### Point defects in crystals that contain strontium: calculated change in volume per atom and distance to the site's neighbours

Using PBEsol within VASP, we calculated the change in volume per atom and distance to the site's neighbours of 18 point defects in crystals that contain strontium. The results are collected in the table.

```json
[
  {"crystal": "Sr2Sc2As2C", "crystal structure": "P-6m2", "defect": "Ag-doped, cell of 28 atoms", "change in volume (%)": -3.7, "mean distance to neighbours (Å)": 2.81},
  {"crystal": "SrCaSn", "crystal structure": "Pnma", "defect": "12.5% Y", "change in volume (%)": -2.2, "mean distance to neighbours (Å)": 3.64},
  {"crystal": "SrMg2Bi2", "crystal structure": "P-3m1", "defect": "25% Sn", "change in volume (%)": -0.8, "mean distance to neighbours (Å)": 2.91},
  {"crystal": "SrH2", "crystal structure": "Pnma", "defect": "La-doped, cell of 24 atoms", "change in volume (%)": -0.7, "mean distance to neighbours (Å)": 2.46},
  {"crystal": "SrCaSi", "crystal structure": "Pnma", "defect": "25% As", "change in volume (%)": -0.7, "mean distance to neighbours (Å)": 3.27},
  {"crystal": "SrCuP", "crystal structure": "P6_3/mmc", "defect": "12.5% Ni", "change in volume (%)": -0.5, "mean distance to neighbours (Å)": 2.29},
  {"crystal": "SrAl2", "crystal structure": "cubic Laves", "defect": "6.25% Ba", "change in volume (%)": 0.4, "mean distance to neighbours (Å)": 3.46},
  {"crystal": "Sr6SiGeO2", "crystal structure": "Imm2", "defect": "12.5% N", "change in volume (%)": 0.5, "mean distance to neighbours (Å)": 2.50},
  {"crystal": "SrCu2Sb2", "crystal structure": "Cmme", "defect": "Zn-doped, cell of 30 atoms", "change in volume (%)": 0.6, "mean distance to neighbours (Å)": 2.71},
  {"crystal": "SrFe2As2", "crystal structure": "I4/mmm", "defect": "10% Sn", "change in volume (%)": 0.7, "mean distance to neighbours (Å)": 2.47},
  {"crystal": "Sr2CuTeO6", "crystal structure": "I4/m", "defect": "16.7% N", "change in volume (%)": 1.4, "mean distance to neighbours (Å)": 1.84},
  {"crystal": "Sr2NiWO6", "crystal structure": "I4/m", "defect": "F-doped, cell of 30 atoms", "change in volume (%)": 1.6, "mean distance to neighbours (Å)": 2.19},
  {"crystal": "Sr3AlO4F", "crystal structure": "I4/mcm", "defect": "K-doped, cell of 36 atoms", "change in volume (%)": 1.6, "mean distance to neighbours (Å)": 2.95},
  {"crystal": "Na2Sr2CS", "crystal structure": "P-6", "defect": "Br-doped, cell of 36 atoms", "change in volume (%)": 1.9, "mean distance to neighbours (Å)": 3.19},
  {"crystal": "SrHfZn4Sb4", "crystal structure": "P2/m", "defect": "25% In", "change in volume (%)": 4.9, "mean distance to neighbours (Å)": 3.02},
  {"crystal": "SrF2", "crystal structure": "Pnma", "defect": "S-doped, cell of 24 atoms", "change in volume (%)": 5.1, "mean distance to neighbours (Å)": 2.85},
  {"crystal": "BaSrZr2O6", "crystal structure": "Imm2", "defect": "16.7% Cl", "change in volume (%)": 10.7, "mean distance to neighbours (Å)": 2.61},
  {"crystal": "SrCaTi2O6", "crystal structure": "I-42m", "defect": "16.7% Cl", "change in volume (%)": 18.3, "mean distance to neighbours (Å)": 2.52}
]
```

Of all entries, SrCaTi2O6 with 16.7% Cl shows the largest change in volume per atom, 18.3 %, whereas the change in volume per atom of Ag-doped Sr2Sc2As2C, -3.7 %, is the smallest. The change in volume per atom and the distance to the site's neighbours do not appear to be correlated in any systematic way for these crystals. Separating the 6 crystals that contain oxygen from the rest gives mean change in volume per atom values of 5.7 % and 0.4 %, respectively.